## Computed distance to the site's neighbours and substitution energy for a set of bromine-doped crystals

For 16 bromine-doped crystals, the distance to the site's neighbours and substitution energy were determined by calculation. The method was MACE-MPA-0+D3(BJ) and the code was MACE.

```
crystal,crystal structure,defect,mean distance to neighbours (Å),substitution energy (eV)
LiNbO3,R3c,"Br-doped, cell of 40 atoms",2.499,2.9
ZnO,zinc blende,"Br-doped, cell of 32 atoms",2.474,2.2
PtO2,CdI2 type,"Br-doped, cell of 27 atoms",2.441,1.5
WMo3Se2S6,P3m1,"Br-doped, cell of 36 atoms",2.620,0.6
W2SeS3,P-3m1,"Br-doped, cell of 36 atoms",2.628,0.6
WMoSe4,P-3m1,"Br-doped, cell of 36 atoms",2.599,0.6
Mo2TeSeS2,P3m1,"Br-doped, cell of 24 atoms",2.621,0.6
MoTeS,P-3m1,"Br-doped, cell of 24 atoms",2.672,0.5
WMoSe3S,P3m1,"Br-doped, cell of 24 atoms",2.629,0.5
Ga2In2Se3S,P3m1,"Br-doped, cell of 32 atoms",2.641,0.0
Ga4TeSe3,P3m1,"Br-doped, +2.4% biaxial strain in the (0001) plane, cell of 32 atoms",2.642,0.0
GaSe,R3m,"Br-doped, +2% biaxial strain in the (0001) plane, cell of 28 atoms",2.645,-0.1
MnPbI4,R-3m,"Br-doped, cell of 24 atoms",2.784,-0.3
SnSeS,P3m1,"Br-doped, cell of 27 atoms",2.882,-0.4
TiIN,Pmmn,"Br-doped, cell of 24 atoms",2.621,-0.5
Sn2SeS3,Imm2,"Br-doped, cell of 24 atoms",2.894,-0.6
```

The largest distance to the site's neighbours in the table belongs to Br-doped Sn2SeS3 (2.894 Å), and the smallest to Br-doped PtO2 (2.441 Å). In broad terms, the substitution energy tends to be lower where the distance to the site's neighbours is larger. One exception is Br-doped MoTeS relative to Br-doped TiIN. The distance to the site's neighbours is 2.672 Å for Br-doped MoTeS and 2.621 Å for Br-doped TiIN, but the substitution energy of Br-doped MoTeS, 0.5 eV, is higher than the -0.5 eV of Br-doped TiIN. The mean distance to the site's neighbours is 2.471 Å for the 3 crystals that contain oxygen and 2.683 Å for all others.

The defects considered are neutral, with formation energies referenced to exchange of atoms with the elemental phases.